## Calculated electron affinity, band gap and ionisation energy for films with (11-20) faces

Here is a table of 11 films with (11-20) faces with their electron affinity, band gap and ionisation energy, all calculated with PBE+D3(BJ) in VASP. All structures used here come from an earlier relaxation with PBEsol.

```
crystal,crystal structure,film,electron affinity (eV),band gap (eV),ionisation energy (eV)
GaP(11-20),wurtzite,7.7 Å,3.8,1.7,5.53
ZnSnSbAs(11-20),R3m,10.6 Å,4.4,0.4,4.80
Zn3BeSeS3(11-20),R3m,9.4 Å,3.4,2.5,5.87
GaCuTeS(11-20),R3m,6.0 Å,4.6,0.3,4.89
BeGeAs2(11-20),R3m,7.6 Å,4.7,0.2,4.94
GaInSbAs(11-20),R3m,8.6 Å,3.8,0.9,4.70
SnC(11-20),wurtzite,"3.6 Å, H-capped",1.7,3.7,5.44
NaBiS2(11-20),R-3m,16.1 Å,3.2,1.5,4.78
Al2SbP(11-20),P3m1,6.1 Å,4.6,0.5,5.07
Ga3SbAs2(11-20),P3m1,6.2 Å,4.7,0.1,4.83
GaBSbAs(11-20),R3m,7.7 Å,4.3,0.6,4.83
```

The largest band gap in the table belongs to SnC(11-20) (3.7 eV), and the smallest to Ga3SbAs2(11-20) (0.1 eV). The band gap and the electron affinity broadly run in opposite directions here. A larger band gap usually means a smaller electron affinity, though not in every case. An example that does not fit is GaP(11-20) against NaBiS2(11-20): 1.7 eV against 1.5 eV in band gap, but 3.8 eV against 3.2 eV in electron affinity, so the electron affinity of GaP(11-20) is larger.